The table below lists volume per atom, density of states near the Fermi level and lattice parameter c for 12 crystals of space group Pm that contain molybdenum, all calculated with r2SCAN in VASP.

```
crystal,volume per atom (Å³),DOS within 0.2 eV of the Fermi level (states/eV per atom),c (Å)
Hf2TiMoSi4,15.6,0.46,6.6396
Zr2HfMoSi4,16.5,0.47,6.7645
NbMoCN,10.7,0.47,5.7489
Zr2TiMoSi4,16.0,0.50,6.6941
AlW2Mo3,15.6,0.50,7.7042
Ti3MoSi4,14.5,0.53,6.4173
Ti2PtMoSi4,14.6,0.56,6.4836
Ni2Mo2SiGe3,14.7,0.57,6.4993
HfTiMo2Si4,14.9,0.63,6.2102
ZrTiMo2Si4,15.0,0.66,6.2721
Cu2Ir2W3Mo,14.4,0.67,5.5101
NbPt2Mo,15.8,0.83,5.6589
```

There is a general tendency for a larger lattice parameter c to come with a lower density of states near the Fermi level. Not every pair follows it. For Ni2Mo2SiGe3 the lattice parameter c is 6.4993 Å and for NbMoCN it is 5.7489 Å, but the density of states near the Fermi level of Ni2Mo2SiGe3 (0.57 states/eV per atom) is higher than that of NbMoCN (0.47 states/eV per atom). Of all crystals in the table, NbPt2Mo has the highest density of states near the Fermi level (0.83 states/eV per atom) and Hf2TiMoSi4 the lowest density of states near the Fermi level (0.46 states/eV per atom).